**The gap between filled and empty levels and maximum atomic spin moment of oxygen-doped crystals that contain fluorine**

Using Quantum ESPRESSO and PBE, we obtained the gap between filled and empty levels and maximum atomic spin moment of 9 oxygen-doped crystals that contain fluorine, listed in the table that follows.

| crystal | crystal structure | defect | gap between filled and empty levels (eV) | max. spin moment of an atom (μB) |
|---|---|---|---|---|
| CrF3 | R-3c | O-doped, cell of 32 atoms | 0.37 | 2.3 |
| Cs3AlF6 | Fm-3m | O-doped, cell of 40 atoms | 0.00 | 0.7 |
| KAuF4 | I4/mcm | O-doped, cell of 24 atoms | 0.56 | 0.7 |
| MnCoF4 | Cmm2 | O-doped, cell of 24 atoms | 0.34 | 4.1 |
| CaF2 | fluorite | O-doped, cell of 24 atoms | 0.00 | 0.8 |
| Pb2BrClF2 | P4mm | O-doped, cell of 24 atoms | 0.34 | 0.4 |
| MgHgF4 | Cmmm | O-doped, −0.8% biaxial strain in the (100) plane, cell of 24 atoms | 0.02 | 0.4 |
| NaBiF4 | R-3m | O-doped, cell of 24 atoms | 0.91 | 0.5 |
| Ca3PbF8 | Cmmm | O-doped, cell of 24 atoms | 0.75 | 0.5 |

Comparing the gap between filled and empty levels with the maximum atomic spin moment, no clear trend emerges across these crystals.